This table reports the mean nearest-neighbour distance and effective hole mass of 6 crystals that contain lithium, calculated with r2SCAN+D4 using VASP 6.6.1.

| crystal | mean nearest-neighbour distance (Å) | hole mass (mₑ) |
|---|---|---|
| Li5BiO (F-43m) | 2.141 | 0.17 |
| Li2Se (antifluorite) | 2.581 | 0.62 |
| LiBiO2 (P4mm) | 2.043 | 0.74 |
| LiHO (P4/nmm) | 1.287 | 1.88 |
| LiBiO3 (R-3) | 2.087 | 2.58 |
| LiAsO3 (R-3) | 1.853 | 2.84 |

In most cases, a larger effective hole mass goes together with a smaller mean nearest-neighbour distance. An exception is Li2Se: its effective hole mass (0.62 mₑ) is larger than that of Li5BiO (0.17 mₑ), yet its mean nearest-neighbour distance, 2.581 Å, is larger than that of Li5BiO (2.141 Å). With 2.84 mₑ, LiAsO3 shows the largest effective hole mass in the table, while the smallest effective hole mass, 0.17 mₑ, belongs to Li5BiO.